## Results for crystals of three elements: maximum atomic spin moment and density of states near the Fermi level

This table collects calculated values of maximum atomic spin moment and density of states near the Fermi level for 12 crystals of three elements. The calculations used optB86b-vdW as implemented in VASP 6.6.1. The calculations start from structures relaxed with another method, PBEsol.

```
crystal                   max. spin moment of an atom (μB)  DOS within 0.2 eV of the Fermi level (states/eV per atom)
MnFeCo6 (P4/mmm)                                       2.4                                                        1.7
BaMn2Al2 (I4/mmm)                                      3.2                                                        1.4
VNiSi (half-Heusler)                                   0.7                                                        1.3
AlCo2Cu (C2/c)                                         1.0                                                        1.1
CrAlCo2 (Heusler)                                      1.5                                                        1.0
FeCoB2 (Amm2)                                          0.8                                                        0.7
TaVSe5 (I4mm)                                          0.2                                                        0.7
Nb4VN5 (I4/mmm)                                        1.0                                                        0.6
Mn3W3B4 (Amm2)                                         1.9                                                        0.6
LaVO3 (cubic perovskite)                               0.5                                                        0.6
LaCo2As2 (I4/mmm)                                      0.8                                                        0.6
BaMn2Sn2 (I4/mmm)                                      3.4                                                        0.4
```

Within this set, knowing the density of states near the Fermi level of a crystal says little about its maximum atomic spin moment. The density of states near the Fermi level is highest for MnFeCo6 (1.7 states/eV per atom). It is lowest for BaMn2Sn2 (0.4 states/eV per atom). Averaged over the 3 crystals that contain aluminium, the density of states near the Fermi level is 1.2 states/eV per atom. For the remaining crystals the mean is 0.8 states/eV per atom.